# Computed mean nearest-neighbour distance, electron affinity and minimum direct gap across films that contain sulfur

So far, 8 films that contain sulfur have been calculated with PBEsol in the unnamed code, and their mean nearest-neighbour distance, electron affinity and minimum direct gap are listed in the table.

| crystal | crystal structure | film | mean nearest-neighbour distance (Å) | electron affinity (eV) | minimum direct gap (eV) |
|---|---|---|---|---|---|
| SrCu2S2(101) | I4/mmm | 10.7 Å | 2.4249 | 3.783 | 0.69 |
| Al2In2S5O(100) | C2 | 13.6 Å | 2.2163 | 4.748 | 0.94 |
| BaTiS4(001) | C2/c | 11.1 Å | 2.3090 | 4.011 | 1.30 |
| AlAgHg2S4(100) | I-42m | 8.6 Å | 2.3142 | 4.727 | 1.64 |
| Cu2SiS3(100) | Cmc2_1 | 10.8 Å | 2.1538 | 3.656 | 1.83 |
| MgCdSeS(11-20) | P3m1 | 12.5 Å | 2.4682 | 4.124 | 2.10 |
| Zn4SeS3(11-20) | P3m1 | 9.6 Å | 2.2927 | 3.594 | 2.34 |
| Mg5Se2S3(010) | Cm | 4.1 Å | 2.3883 | 3.288 | 3.33 |

Across these crystals, minimum direct gap does not follow mean nearest-neighbour distance in any obvious way.